**Computed values of formation energy, density and volume per atom for crystals of space group P2/m**

For 13 crystals of space group P2/m, the formation energy, density and volume per atom were calculated with PBE+D3(BJ) in GPAW, and the results are collected in the following table. No calculation enters the mean atomic mass, which is fixed by the formula of each crystal. Calculations of this kind do not show whether all of these crystals can be made, and some of them exist only on paper.

| crystal | mean atomic mass (u) | formation energy (eV/atom) | density (g/cm³) | volume per atom (Å³) |
|---|---|---|---|---|
| TaIrS4 | 83.6 | -0.7836 | 7.63 | 18.191 |
| ZrTiSn2Se8 | 84.0 | -0.7383 | 5.77 | 24.177 |
| VPt3Se8 | 105.7 | -0.3971 | 8.77 | 20.005 |
| Al4Se3S3 | 44.1 | -0.9511 | 3.70 | 19.780 |
| HfTaTe4 | 145.0 | -0.5574 | 9.06 | 26.560 |
| NbAlBi2Cl2 | 101.5 | -0.3464 | 6.88 | 24.485 |
| GaCuI4 | 106.8 | -0.5594 | 5.84 | 30.375 |
| Mo2Se3S | 76.8 | -0.7658 | 6.69 | 19.074 |
| Zr3TaS8 | 59.3 | -1.5406 | 4.75 | 20.723 |
| TaAlTe4 | 119.7 | -0.2627 | 7.40 | 26.877 |
| TaSnSe2S2 | 87.0 | -0.6815 | 6.34 | 22.767 |
| ZrHf2SnS8 | 68.6 | -1.3765 | 5.19 | 21.973 |
| ZrTiSn2S8 | 52.7 | -0.9781 | 4.11 | 21.288 |

In general, a higher mean atomic mass is accompanied by a higher density, although the relation is not strict. The tendency does not hold for GaCuI4 and TaIrS4. Here GaCuI4 has the higher mean atomic mass (106.8 u, against 83.6 u for TaIrS4), but its density, 5.84 g/cm³, is lower than the 7.63 g/cm³ found for TaIrS4. The atoms of GaCuI4 occupy more volume than those of TaIrS4, with 30.375 Å³ per atom compared with 18.191 Å³. This is sufficient to make GaCuI4 the less dense of the two, even though its atoms are heavier.